**Calculated density and mean nearest-neighbour distance for crystals of space group R-3**

For 8 crystals of space group R-3 we calculated the density and mean nearest-neighbour distance with PBE in Quantum ESPRESSO, and the table collects the results.

| crystal | density (g/cm³) | mean nearest-neighbour distance (Å) |
|---|---|---|
| ZnSiO3 | 5.03 | 1.8334 |
| AlFeO3 | 4.50 | 1.9047 |
| InFeO3 | 6.18 | 2.0010 |
| GaFeO3 | 5.61 | 1.9525 |
| MnCoO3 | 5.60 | 1.9015 |
| TiIrO3 | 8.74 | 2.0106 |
| FeNiC2O6 | 4.07 | 1.4616 |
| Sr2Hf7O16 | 8.73 | 2.1240 |

Of all the crystals here, TiIrO3 has the highest density, at 8.74 g/cm³, and FeNiC2O6 has the lowest, at 4.07 g/cm³. The mean nearest-neighbour distance and the density mostly go up together here. Where the mean nearest-neighbour distance is larger, the density is usually higher too. One pair that breaks the pattern is AlFeO3 and ZnSiO3. The mean nearest-neighbour distance of AlFeO3 is 1.9047 Å and that of ZnSiO3 is 1.8334 Å, yet the density of AlFeO3, 4.50 g/cm³, is lower than the 5.03 g/cm³ of ZnSiO3. InFeO3 (2.0010 Å) and TiIrO3 (2.0106 Å) are close in mean nearest-neighbour distance. In density they are clearly apart, at 6.18 g/cm³ and 8.74 g/cm³.